Calculated minimum direct gap and transverse speed of sound of crystals of space group Fm-3m

The following table gives calculated values of minimum direct gap and transverse speed of sound for 10 crystals of space group Fm-3m. The calculations were carried out in SIESTA at the LDA level.

| crystal | minimum direct gap (eV) | transverse speed of sound (km/s) |
|---|---|---|
| Cs2CdPbI6 | 1.5 | 1.3 |
| Cs2CdPbF6 | 4.5 | 1.9 |
| KBa2BrO6 | 1.4 | 3.0 |
| Ba2BiAsO6 | 2.2 | 3.1 |
| Ba2LiBrO6 | 0.2 | 3.2 |
| Ba2NaBrO6 | 0.5 | 3.3 |
| Sr2CaMoO6 | 2.1 | 3.4 |
| Ba2CaMoO6 | 2.1 | 3.6 |
| Ba2TiSnO6 | 3.0 | 4.1 |
| Sr2VAlO6 | 1.4 | 4.9 |

The minimum direct gap spans a range from 0.2 eV for Ba2LiBrO6 up to 4.5 eV for Cs2CdPbF6. Sorting the crystals by transverse speed of sound does not bring their minimum direct gap into any recognizable order. The 3 crystals that contain bromine have a mean minimum direct gap of 0.7 eV, while the remaining crystals average 2.4 eV.